## The formation energy and minimum direct gap of crystals of four elements

For 12 crystals of four elements, the table shows the formation energy and minimum direct gap. These were obtained from PBEsol calculations in VASP.

```
crystal       structure  formation energy (eV/atom)  minimum direct gap (eV)
ZnCdS2O8           Amm2                     -1.4369                    3.675
Cd2SeSO6             Pm                     -1.1258                    3.305
Ba3Hf2TiO9        P-3m1                     -3.3965                    2.781
Ba2YTaO6         P4/mmm                     -3.2531                    2.436
HfSnPb3O7          I4mm                     -1.8755                    2.049
KYTi2O6          P4/mmm                     -3.1110                    2.014
Ba3HfTi2O9       P4/mmm                     -3.2965                    1.907
ZnBe2Cd2Te5         R3m                     -0.2996                    1.218
SrLiIn3P4         P-43m                     -0.3925                    0.413
Al3Ga2In2Sb7      I-4m2                     -0.0921                    0.405
Bi3SbTe4Se2          Cm                     -0.2442                    0.240
CdAg2SiTe4        I-42m                     -0.1168                    0.223
```

The formation energy ranges from -3.3965 eV/atom for Ba3Hf2TiO9 to -0.0921 eV/atom for Al3Ga2In2Sb7. As a tendency, the minimum direct gap is smaller in crystals whose formation energy is higher. This does not hold for every pair. Cd2SeSO6 and Ba3HfTi2O9 go against this tendency. The formation energy of Cd2SeSO6 is higher, -1.1258 eV/atom against -3.2965 eV/atom. Yet its minimum direct gap is larger, 3.305 eV against 1.907 eV. If only the 3 crystals that contain barium are counted, the mean formation energy is -3.3154 eV/atom. The other crystals give a mean of -0.9660 eV/atom.